Calculated elastic constant C12, density, shear modulus and formation energy for crystals that contain ruthenium

The following table holds calculated values of the elastic constant C12, density, shear modulus and formation energy for 10 crystals that contain ruthenium. The calculations were done with PBE in GPAW.

| crystal | structure | C12 (GPa) | density (g/cm³) | shear modulus (GPa) | formation energy (eV/atom) |
|---|---|---|---|---|---|
| Pd3Ru | Cu3Au type | 165.7 | 11.73 | 85 | 0.2039 |
| CoRu2W | P4/mmm | 197.3 | 13.70 | 162 | -0.0258 |
| LiRu2W | Heusler | 165.0 | 11.85 | 88 | -0.0296 |
| V2RuW | Heusler | 153.8 | 11.37 | 116 | -0.1862 |
| VRuSi | half-Heusler | 165.0 | 6.39 | 35 | -0.2391 |
| RuGe | P2_13 | 140.2 | 9.88 | 80 | -0.2681 |
| Ga2CoRu | P4/mmm | 143.2 | 9.54 | 87 | -0.2728 |
| GaRu | CsCl type | 157.9 | 10.21 | 92 | -0.2924 |
| Al2CoRu | Heusler | 127.2 | 7.00 | 111 | -0.6183 |
| HfRu | CsCl type | 109.2 | 13.56 | 98 | -0.7655 |

Of all crystals listed, CoRu2W has the highest elastic constant C12, at 197.3 GPa, and HfRu the lowest, at 109.2 GPa. A tendency can be seen for the formation energy to be higher where the elastic constant C12 is higher.

Against this tendency, GaRu has a higher elastic constant C12 than RuGe (157.9 GPa against 140.2 GPa) and still a lower formation energy (-0.2924 eV/atom against -0.2681 eV/atom). Pd3Ru and VRuSi have nearly the same elastic constant C12 (165.7 GPa and 165.0 GPa), but clearly different formation energies: 0.2039 eV/atom and -0.2391 eV/atom. The mean elastic constant C12 is 172.0 GPa among the 3 crystals that contain tungsten and 144.1 GPa among the others.